### Table of density of states near the Fermi level and distance to the site's neighbours for point defects in crystals that contain tantalum

For 10 point defects in crystals that contain tantalum, the density of states near the Fermi level and distance to the site's neighbours were computed with PBEsol using VASP 6.6.1, and the results are given in the table.

```
crystal   crystal structure                            defect  DOS within 0.4 eV of the Fermi level (states/eV per atom)  mean distance to neighbours (Å)
Ta2NbN3                Amm2         O-doped, cell of 30 atoms                                                       0.09                             2.24
TaNb3N4               P-6m2                           6.25% O                                                       0.18                             2.22
TiTaSi4                F222                            25% Zr                                                       0.26                             2.72
TaSnS4                    –  Y-doped, sheet, cell of 36 atoms                                                       0.27                             2.71
Zr3Ta4C7               C2/m                           7.14% P                                                       0.29                             2.44
TaSi2                P6_222        Sb-doped, cell of 27 atoms                                                       0.31                             2.91
TaNbB2                 Amm2                          7.14% Cl                                                       0.34                             2.32
TaNbC                  P3m1         V-doped, cell of 27 atoms                                                       0.40                             2.08
Ta2VC3               I4/mmm                            25% Sc                                                       0.42                             2.20
TaCo2Mo                Cmmm                            25% Pd                                                       0.89                             2.68
```

Of the crystals listed, Sb-doped TaSi2 has the largest distance to the site's neighbours, at 2.91 Å, and V-doped TaNbC has the smallest, at 2.08 Å. Knowing the density of states near the Fermi level of a crystal in this table gives little indication of its distance to the site's neighbours. Separating the 4 crystals that contain niobium from the rest gives mean distance to the site's neighbours values of 2.21 Å and 2.61 Å respectively.